This table holds lattice parameters a for 10 crystals of space group P2/m that contain tellurium. The values come from PBE+D3(BJ) calculations in GPAW. The column for mean atomic mass is derived from the formula alone.

| crystal | mean atomic mass (u) | a (Å) |
|---|---|---|
| WMoTeSe3 | 107.4 | 5.7540 |
| TaNb3Te8 | 123.4 | 6.2207 |
| Zr2TiSnTe8 | 114.2 | 6.3979 |
| HfTeSe | 128.4 | 6.4209 |
| Zr3TiTe8 | 111.9 | 6.6462 |
| Zr2HfTiTe8 | 119.1 | 6.6518 |
| ZrHf2TiTe8 | 126.4 | 6.6550 |
| Ga4TeSe3 | 80.4 | 6.6575 |
| Sb4Te3S3 | 96.6 | 6.8552 |
| BiSbTe2Se | 133.0 | 7.3545 |

No clear trend links mean atomic mass and lattice parameter a across these crystals. The largest lattice parameter a belongs to BiSbTe2Se, the smallest to WMoTeSe3.